### Results for crystals that contain boron: minimum direct gap and mean nearest-neighbour distance

The table lists minimum direct gap and mean nearest-neighbour distance for 12 crystals that contain boron, calculated with r2SCAN in VASP.

```
crystal   structure  minimum direct gap (eV)  mean nearest-neighbour distance (Å)
MgB2H8       P4_2nm                      5.8                                1.288
ScBO3          R-3c                      4.8                                1.530
AlBN2          R-3m                      3.9                                1.864
BSbO4        P3_121                      3.1                                1.542
B6As           R-3m                      3.0                                1.786
KNa2BN2      I4/mmm                      2.9                                1.978
Sc3BN4         P3m1                      2.4                                1.900
B3As2P         Imm2                      2.1                                1.996
Al2BAsP2       Imm2                      1.7                                2.137
Y3Sc2BN6       P3m1                      1.3                                2.266
AlB2As3       I-4m2                      0.9                                2.170
Al5B2As7        R3m                      0.7                                2.295
```

There is a tendency for the minimum direct gap to be smaller in crystals whose mean nearest-neighbour distance is larger. The tendency does not hold for AlBN2 and BSbO4. The mean nearest-neighbour distance of AlBN2 is larger, at 1.864 Å against 1.542 Å, but its minimum direct gap is larger: 3.9 eV against 3.1 eV. No crystal here exceeds the mean nearest-neighbour distance of Al5B2As7, which is 2.295 Å, and none falls below that of MgB2H8, which is 1.288 Å.